## Point defects in crystals that contain vanadium: substitution energy, maximum atomic spin moment and gap between filled and empty levels

Calculated here with r2SCAN in VASP: substitution energy, maximum atomic spin moment and gap between filled and empty levels of 6 point defects in crystals that contain vanadium, one row per crystal.

```
crystal,crystal structure,defect,substitution energy (eV),max. spin moment of an atom (μB),gap between filled and empty levels (eV)
Na3VO4,I-42m,"Sn-doped, cell of 32 atoms",7.32,0.2,0.000
Sr3V2O8,R-3m,"Lu-doped, cell of 26 atoms",1.00,0.9,0.000
MgVO2,C2/m,"Y-doped, cell of 32 atoms",1.58,2.5,0.000
V2O5,C2/c,"Mo-doped, cell of 42 atoms",0.91,0.5,0.062
Ta2VO6,P4_2/mnm,"Nb-doped, cell of 36 atoms",0.52,2.4,0.198
BiVO4,I4_1/amd,"Si-doped, cell of 36 atoms",-0.66,0.9,0.908
```

There is a general tendency for a higher substitution energy to come with a smaller gap between filled and empty levels.